### Minimum direct gaps of crystals of two elements

Below are calculated values of minimum direct gaps for 17 crystals of two elements. The calculations used PW91 in Quantum ESPRESSO. PBEsol was used for the preceding structure relaxation. Unlike the other columns, the mean atomic mass follows directly from the formula.

| crystal | minimum direct gap (eV) | mean atomic mass (u) |
|---|---|---|
| BeO (wurtzite) | 7.710 | 13 |
| SiO2 (C222_1) | 5.701 | 20 |
| SiC (R3m) | 2.990 | 20 |
| AlN (wurtzite) | 4.186 | 20 |
| ScF3 (R-3c) | 6.402 | 25 |
| TiO2 (P4_2/nmc) | 2.527 | 27 |
| Sc2O3 (P-3m1) | 3.928 | 28 |
| NaCl (rock salt) | 5.208 | 29 |
| FeS2 (Pa-3) | 0.414 | 40 |
| AlAs (Pa-3) | 0.359 | 51 |
| SrS (rock salt) | 2.896 | 60 |
| Ta2O5 (Cmmm) | 2.860 | 63 |
| SnC (P6_3mc) | 0.923 | 65 |
| WS3 (P4/ncc) | 0.961 | 70 |
| ZnSe (zinc blende) | 1.332 | 72 |
| InP (zinc blende) | 0.618 | 73 |
| TlBr (rock salt) | 1.963 | 142 |

The mean atomic mass tends to fall as the minimum direct gap rises. Some crystals do not follow this. TlBr and AlAs do not fit the tendency. The minimum direct gap is 1.963 eV for TlBr and 0.359 eV for AlAs. The mean atomic mass is 142 u for TlBr and 51 u for AlAs, so the mean atomic mass of TlBr is higher. The minimum direct gap ranges from 0.359 eV for AlAs to 7.710 eV for BeO. Averaged over the 5 crystals that contain oxygen, the minimum direct gap is 4.545 eV. Averaged over all others, it is 2.354 eV.